Unnamed-code calculations at the PBEsol level supplied the surface energy and net spin moment per atom of the 9 films with (10-10) faces collected here.

```
crystal          crystal structure    film  surface energy (J/m²)  net moment per atom (μB)
MnFe2(10-10)                 P-3m1  10.2 Å                  3.162                       1.9
Fe2Co3Ge(10-10)              P-3m1  10.3 Å                  2.397                       1.6
EuIn2Bi2(10-10)              P-3m1  13.9 Å                  0.549                       1.4
MnInCu4(10-10)              P6_3mc   4.2 Å                  1.467                       0.7
HfMnGe(10-10)                P-62m  17.0 Å                  2.446                       0.6
ZrMn2(10-10)              P6_3/mmc   8.4 Å                  2.619                       0.6
CdCoO2(10-10)                 R-3m   5.3 Å                  0.752                       0.6
CrAg2O2(10-10)               P-3m1  10.1 Å                  1.132                       0.5
TiCoGe(10-10)                P-62m  15.8 Å                  2.691                       0.1
```

No other crystal in the table reaches the surface energy of MnFe2(10-10), 3.162 J/m², and none falls below that of EuIn2Bi2(10-10), 0.549 J/m². Set against each other, the surface energies and net spin moments per atom of these crystals scatter without a clear pattern. A mean surface energy of 2.424 J/m² for the 4 crystals that contain manganese stands against 1.504 J/m² for all the others.